# Calculated Poisson's ratio, longitudinal speed of sound and Debye temperature of crystals that contain phosphorus

The table lists the Poisson's ratio, longitudinal speed of sound and Debye temperature of 7 crystals that contain phosphorus, calculated with RPBE in VASP. The mean atomic mass is not a calculated result but follows directly from the formula.

| crystal | Poisson's ratio | mean atomic mass (u) | longitudinal speed of sound (km/s) | elastic Debye temperature (K) |
|---|---|---|---|---|
| InP (zinc blende) | 0.262 | 72.90 | 4.62 | 288.79 |
| NbP (I4_1md) | 0.257 | 61.94 | 7.12 | 531.28 |
| WPN (P3m1) | 0.253 | 76.27 | 6.52 | 532.43 |
| AlP (zinc blende) | 0.251 | 28.98 | 7.92 | 544.89 |
| Al4AsP3 (P-43m) | 0.249 | 34.47 | 7.19 | 490.92 |
| Al3As2P (I-4m2) | 0.246 | 43.63 | 6.30 | 424.52 |
| GaP (zinc blende) | 0.215 | 50.35 | 5.92 | 422.93 |

The longitudinal speed of sound and the Debye temperature tend to go up and down together across the table. WPN and Al4AsP3 run against this trend. The Debye temperature of WPN is higher (532.43 K versus 490.92 K), while its longitudinal speed of sound is lower (6.52 km/s versus 7.19 km/s).

The Debye temperature decreases steadily through AlP 544.89 K, GaP 422.93 K, InP 288.79 K, where a single element is exchanged for the next one down the group. The highest Debye temperature here belongs to AlP (544.89 K), and the lowest to InP (288.79 K).